Using EAM in LAMMPS 22 Jul 2025, we calculated the bulk modulus, lattice parameter a and Young's modulus of 10 crystals of space group Im-3m that contain tungsten, and the results are listed below.

```
crystal	bulk modulus (GPa)	a (Å)	Young's modulus (GPa)
Ta7W	204.13	6.5627	198.6
Au7W	172.12	6.5154	70.6
Ta5W3	229.30	6.4854	243.1
Ti5W3	198.30	6.4591	208.4
TaAg4W3	252.02	6.4518	215.0
Ag5W3	216.78	6.4403	192.3
TaW7	292.74	6.3567	371.2
CoW7	269.35	6.2905	356.6
Fe5W3	257.40	5.9235	277.3
Fe7W	205.02	5.7832	242.7
```

In most cases, the crystals with a higher Young's modulus also show a higher bulk modulus. Counterexample: Ti5W3, Young's modulus 208.4 GPa, bulk modulus 198.30 GPa, against Ag5W3, Young's modulus 192.3 GPa, bulk modulus 216.78 GPa. The Young's modulus is higher for Ti5W3, the bulk modulus lower. The highest bulk modulus in the table belongs to TaW7 (292.74 GPa). The lowest bulk modulus belongs to Au7W (172.12 GPa).